## Table of elastic constant C11 and band gap for crystals that contain sulfur

Each of the 8 crystals that contain sulfur in the table was calculated with LDA in SIESTA 5.4.2, and the rows give the resulting elastic constant C11 and band gap.

```
crystal          structure  C11 (GPa)  band gap (eV)
HgSO4                F-43m      63.80            2.2
MgS            zinc blende      70.92            3.4
CdS               wurtzite      99.72            1.2
ZnCdHgS3              P3m1     103.17            0.6
Re2SeS3               P3m1     131.02            0.0
SrGeS3    cubic perovskite     140.02            0.0
AlSnS2F             P4/mmm     185.44            0.0
HfS                WC type     268.55            0.0
```

In most pairs of crystals, the one with the larger band gap has the lower elastic constant C11. Compare MgS with HgSO4: although MgS has the larger band gap, 3.4 eV as opposed to 2.2 eV, its elastic constant C11 (70.92 GPa) is higher than that of HgSO4 (63.80 GPa).